I run PBE calculations in FLEUR MaX-R8.1 for 13 crystals that contain sulfur, and the table shows the resulting band gaps. The structures come from an earlier relaxation with PBEsol, not with the method used here. Unlike the other columns, the mean atomic mass follows directly from the formula.

```
crystal  structure  band gap (eV)  mean atomic mass (u)
Ca2SeS      P4/mmm           2.11                  47.8
Ga4SeS3         Pm           1.77                  56.8
Zn4SeS3       P3m1           1.68                  54.6
Zn2SeS         R3m           1.54                  60.4
InS           Pnnm           0.91                  73.4
LiGaSeS       P2/m           0.86                  46.9
NaBiS2    I4_1/amd           0.84                  74.0
CdHgS2      P6_3mc           0.23                  94.3
Ta2CS         R-3m           0.00                 101.5
HgS      NiAs type           0.00                 116.3
CdHgSeS       P3m1           0.00                 106.0
InCuSO         R3m           0.00                  56.6
Sn2SeS      P4/mmm           0.00                  87.1
```

The crystals that contain mercury (3 of them) have a mean band gap of 0.08 eV, the others one of 0.97 eV. I see a tendency for the mean atomic mass to be lower in crystals whose band gap is larger. Compare Ga4SeS3 with LiGaSeS. The band gap is 1.77 eV for Ga4SeS3 and 0.86 eV for LiGaSeS. The mean atomic mass is 56.8 u and 46.9 u. So Ga4SeS3 has the larger band gap and yet the higher mean atomic mass.

With PBE, calculated band gaps are usually below the measured ones.